The table lists the change in volume per atom and distance to the site's neighbours of 7 point defects in crystals that contain magnesium, as calculated with PET-OMat-S in UPET.

| crystal | crystal structure | defect | change in volume (%) | mean distance to neighbours (Å) |
|---|---|---|---|---|
| MgCdTe2 | P-4m2 | Li-doped, cell of 32 atoms | -0.52 | 2.7614 |
| MgZnCdO3 | P3m1 | Cu-doped, −1% biaxial strain in the (0001) plane, cell of 24 atoms | 0.19 | 2.1451 |
| MgMnO3 | R-3 | Zn-doped, cell of 40 atoms | 0.23 | 2.1533 |
| MgSiO3 | C2/m | 25% Al | 0.61 | 1.7791 |
| KNaMg2F6 | P4/mmm | Rb-doped, cell of 40 atoms | 0.83 | 2.8979 |
| MgZnO2 | Pmn2_1 | Ag-doped, +1% biaxial strain in the (001) plane, cell of 32 atoms | 1.45 | 2.2550 |
| MgSiN2 | Pna2_1 | Ga-doped, cell of 32 atoms | 2.31 | 1.9321 |

Sorting by the distance to the site's neighbours does not bring the change in volume per atom into any recognisable order. For the 4 crystals that contain oxygen, the distance to the site's neighbours averages 2.0831 Å. The remaining crystals average 2.5305 Å. Rb-doped KNaMg2F6 has the largest distance to the site's neighbours of the table, 2.8979 Å, and MgSiO3 with 25% Al the smallest, 1.7791 Å.